Table of Poisson's ratio, Young's modulus, transverse speed of sound and density for crystals that contain indium

The Poisson's ratio, Young's modulus, transverse speed of sound and density of 13 crystals that contain indium were calculated with PET-OMat-S, using UPET 0.3.1, and are given in the table.

| crystal | structure | Poisson's ratio | Young's modulus (GPa) | transverse speed of sound (km/s) | density (g/cm³) |
|---|---|---|---|---|---|
| In4CoCu7 | P-3m1 | 0.425 | 48 | 1.4 | 8.914 |
| In3Ag5 | Amm2 | 0.366 | 51 | 1.4 | 9.225 |
| InCuTeS | Cc | 0.320 | 56 | 2.0 | 5.388 |
| MnAlInCo | Imma | 0.312 | 123 | 2.5 | 7.368 |
| AlGaIn2O6 | P-6m2 | 0.300 | 208 | 3.6 | 6.029 |
| Ga4InBi5 | R3m | 0.295 | 43 | 1.6 | 6.796 |
| Zr2ZnInNi | Cmmm | 0.284 | 139 | 2.7 | 7.593 |
| In2CdSnAs2P2 | Fmm2 | 0.274 | 70 | 2.3 | 4.997 |
| Al2InP3 | P3m1 | 0.269 | 102 | 3.5 | 3.206 |
| ZnIn2Te2Se2 | Fmm2 | 0.261 | 39 | 1.7 | 5.247 |
| Ga3In2As4P | I-4m2 | 0.258 | 81 | 2.5 | 5.015 |
| YSc2InN4 | P2/m | 0.238 | 272 | 4.4 | 5.712 |
| Sc6InN7 | R-3m | 0.221 | 321 | 5.2 | 4.875 |

Density is highest for In3Ag5 (9.225 g/cm³) and lowest for Al2InP3 (3.206 g/cm³). On the whole, Poisson's ratio follows density: the higher the density, the higher the Poisson's ratio, with exceptions. One exception: the density of Zr2ZnInNi is higher than that of InCuTeS, 7.593 g/cm³ against 5.388 g/cm³, yet its Poisson's ratio, 0.284, is lower than 0.320.